# Effective hole mass, mean nearest-neighbour distance, density and effective electron mass of crystals of space group P-62m

Below are 8 crystals of space group P-62m. For each one the table gives the effective hole mass, mean nearest-neighbour distance, density and effective electron mass, as calculated with PBE in GPAW.

\begin{tabular}{lrrrr}
\hline
crystal & hole mass (mₑ) & mean nearest-neighbour distance (Å) & density (g/cm³) & electron mass (mₑ) \\
\hline
BaLiBi & 0.15 & 3.338 & 5.7 & 0.1 \\
Ba2NaLiSb2 & 0.23 & 3.291 & 4.4 & 0.3 \\
Ba2NaLiAs2 & 0.26 & 3.116 & 4.3 & 0.2 \\
Ba2NaLiP2 & 0.32 & 3.038 & 3.7 & 0.3 \\
Mg4PI5 & 0.96 & 2.688 & 3.5 & 0.2 \\
NaS & 1.07 & 2.527 & 2.0 & 0.4 \\
LiO & 1.53 & 1.789 & 2.2 & 0.8 \\
Cs5AgS3 & 2.32 & 3.092 & 3.7 & 0.4 \\
\hline
\end{tabular}

In most cases, the crystals with a higher density also show a larger mean nearest-neighbour distance. Exceptions exist. For LiO, the density is 2.2 g/cm³ and the mean nearest-neighbour distance 1.789 Å, for NaS they are 2.0 g/cm³ and 2.527 Å, so the density of LiO is higher while its mean nearest-neighbour distance is smaller. Of all entries, BaLiBi has the highest density at 5.7 g/cm³, and NaS has the lowest density at 2.0 g/cm³. These calculations do not tell us whether all of these crystals can actually be made, and some of them exist only on paper.